**Crystals of space group I-42d, calculated elastic constant C33, elastic constant C44, elastic constant C13 and effective electron mass**

Calculated with r2SCAN in GPAW: elastic constant C33, elastic constant C44, elastic constant C13 and effective electron mass for 12 crystals of space group I-42d.

| crystal | C33 (GPa) | C44 (GPa) | C13 (GPa) | electron mass (mₑ) |
|---|---|---|---|---|
| NaAlTe2 | 21.11 | 13.88 | 22 | 0.233 |
| SnS2 | 30.77 | 17.19 | 19 | 0.373 |
| NaGaSe2 | 27.57 | 19.17 | 28 | 0.243 |
| NaAlSe2 | 28.08 | 20.32 | 29 | 0.242 |
| AgGaS2 | 80.16 | 21.90 | 61 | 0.175 |
| NaGaS2 | 33.27 | 23.89 | 34 | 0.309 |
| AlAuTe2 | 72.11 | 27.93 | 48 | 0.077 |
| Ga2SiSe | 103.89 | 46.77 | 47 | 0.191 |
| MgSiAs2 | 78.02 | 47.38 | 56 | 0.345 |
| ZnGeAs2 | 111.43 | 57.81 | 51 | 0.043 |
| BeGeAs2 | 138.06 | 70.36 | 48 | 0.320 |
| ZnGeP2 | 137.01 | 71.61 | 61 | 0.358 |

SnS2 has the largest effective electron mass at 0.373 mₑ. ZnGeAs2 has the smallest effective electron mass at 0.043 mₑ. Here effective electron mass says little about elastic constant C13.